For 17 crystals of space group R-3m, the elastic constant C44 and shear modulus were computed with PET-OMat-S in UPET 0.3.1, and the results appear in the table. The average atomic mass came from the formula alone, not from the calculations.

| crystal | C44 (GPa) | mean atomic mass (u) | shear modulus (GPa) |
|---|---|---|---|
| Sc7InN8 | 118.17 | 34 | 134.1 |
| Sc4InN5 | 106.31 | 36 | 124.4 |
| Nb5C2N3 | 162.85 | 53 | 123.7 |
| YSc2Al2N5 | 114.96 | 30 | 117.8 |
| AlCoNi2 | 71.68 | 51 | 73.9 |
| Cu3Pt2 | 49.10 | 116 | 68.1 |
| AlCo3SnS2 | 53.52 | 55 | 67.1 |
| Co3Cu4 | 54.21 | 62 | 66.6 |
| Ti2Fe4SnC | 45.59 | 56 | 55.2 |
| TiNbAl2Ni4 | 48.09 | 54 | 53.2 |
| Hf2Ni3S2 | 52.68 | 85 | 51.3 |
| Fe4CoNi2 | 43.16 | 57 | 47.9 |
| PtGeO2 | 42.01 | 75 | 42.8 |
| CoNiGe4 | 37.41 | 68 | 33.2 |
| Li2NiAg4Pt | 20.14 | 87 | 20.5 |
| Li4BrCl3 | 17.07 | 27 | 18.8 |
| InAgSe2 | 9.72 | 95 | 16.8 |

Crystals with a higher shear modulus mostly had a higher elastic constant C44 as well. The tendency did not hold for Cu3Pt2 and Co3Cu4. Although Cu3Pt2 had the higher shear modulus, 68.1 GPa against 66.6 GPa, its elastic constant C44 was lower (49.10 GPa against 54.21 GPa). Among these crystals, Nb5C2N3 had the highest elastic constant C44, at 162.85 GPa, and InAgSe2 the lowest, at 9.72 GPa.

Whether every one of these crystals could be made was not something the calculations could answer. Some were known only on paper.